In a series of UPET calculations with PET-MAD-S 1.6, the change in volume per atom and distance to the site's neighbours were determined for 10 point defects in crystals that contain silicon, and the table summarizes the outcome.

```
crystal   crystal structure                                           defect  change in volume (%)  mean distance to neighbours (Å)
Si5C                   Imm2                                          11.1% B                   0.8                             2.03
Si3Sn                 P-4m2                       Al-doped, cell of 32 atoms                  -1.0                             2.45
ThPd2Si2             I4/mmm                       Pt-doped, cell of 25 atoms                   0.0                             2.48
Si5Ge3                  R3m                                           20% As                   3.7                             2.48
SiGe                     Cm                       Sb-doped, cell of 36 atoms                   1.4                             2.61
CaSiGe                  R3m                                         12.5% Sb                   1.6                             2.64
ZrTiSi2              P2_1/m                                           25% Ta                  -2.6                             2.68
TiTaSi4                F222                                           25% Nb                   0.2                             2.69
Ti4Si3Ge               P2/m  8.33% Al, −1% biaxial strain in the (001) plane                   0.4                             2.75
SiC                     R3m                                         12.5% Se                  15.0                             2.88
```

Across this table, the change in volume per atom and the distance to the site's neighbours show no clear relation to each other. Of all the crystals listed, SiC with 12.5% Se shows the largest change in volume per atom (15.0 %) and ZrTiSi2 with 25% Ta the smallest (-2.6 %).